**Density, formation energy and mean nearest-neighbour distance of crystals of space group P6_3/m**

The density, formation energy and mean nearest-neighbour distance shown below were computed for 12 crystals of space group P6_3/m using PBE in CP2K 2026.2. Unlike the other columns, the mean atomic mass is fixed by the formula and needs no calculation.

| crystal | density (g/cm³) | formation energy (eV/atom) | mean nearest-neighbour distance (Å) | mean atomic mass (u) |
|---|---|---|---|---|
| Ge3P4 | 3.325 | 0.24 | 2.377 | 49 |
| Si3As4 | 3.553 | 0.21 | 2.414 | 55 |
| Nb3S4 | 4.923 | −1.15 | 2.487 | 58 |
| Sn3N4 | 5.616 | 0.44 | 2.062 | 59 |
| Sc3Ru2 | 5.606 | −0.29 | 2.635 | 67 |
| Sb3S4 | 4.522 | −0.01 | 2.697 | 71 |
| Ge3As4 | 4.402 | 0.19 | 2.517 | 74 |
| V3Te4 | 6.556 | −0.36 | 2.677 | 95 |
| Sb3Te4 | 5.639 | 0.04 | 2.968 | 125 |
| LaI3 | 5.127 | −1.73 | 3.294 | 130 |
| Lu3Ru2 | 10.735 | −0.30 | 2.777 | 145 |
| Ta3Te4 | 9.429 | −0.34 | 2.822 | 150 |

The highest density in the table belongs to Lu3Ru2 (10.735 g/cm³), and the lowest to Ge3P4 (3.325 g/cm³). On the whole, the mean atomic mass is higher where the density is higher, although the trend is not strict. An example of an exception is provided by Sn3N4 and Ge3As4. The density is higher for Sn3N4 (5.616 g/cm³) than for Ge3As4 (4.402 g/cm³), but the mean atomic mass is lower for Sn3N4, at 59 u against 74 u. The atoms of Ge3As4 take up more room than those of Sn3N4, at 27.90 Å³ against 17.41 Å³ per atom. Because density is mean atomic mass over volume per atom, this is why Ge3As4 is less dense even though its atoms are heavier.